Data set: bulk modulus and maximum zone-centre phonon frequency without LO shift of crystals that contain cobalt

We calculate the bulk modulus and maximum zone-centre phonon frequency without LO shift of 7 crystals that contain cobalt with MACE-MPA-0, running MACE, and collect the results in this table. The formula alone fixes the mean atomic mass, so this column is not a calculated result.

```
crystal                 mean atomic mass (u)  bulk modulus (GPa)  max. phonon at Γ, no LO shift (cm⁻¹)
MnCo2Ni2CuPt2 (P4/mmm)                 92.99               183.0                                 241.6
Co3PtSi4 (R3)                          60.53               228.8                                 377.0
CoNiB2 (Pmn2_1)                        34.81               264.0                                 678.5
NbCoAgRh (Pmmm)                        90.65               190.3                                 227.2
TiAl2CoNi2 (Amm2)                      46.36               158.2                                 348.5
FeCoNi2 (Pmma)                         58.04               190.9                                 255.8
Co11Pd3 (P3m1)                         69.11               191.7                                 259.3
```

NbCoAgRh shows the lowest maximum zone-centre phonon frequency without LO shift (227.2 cm⁻¹), while CoNiB2 shows the highest (678.5 cm⁻¹). Crystals with a higher mean atomic mass mostly have a lower maximum zone-centre phonon frequency without LO shift. MnCo2Ni2CuPt2 and NbCoAgRh run against this tendency: MnCo2Ni2CuPt2 has the higher mean atomic mass (92.99 u against 90.65 u), yet its maximum zone-centre phonon frequency without LO shift is higher (241.6 cm⁻¹ against 227.2 cm⁻¹).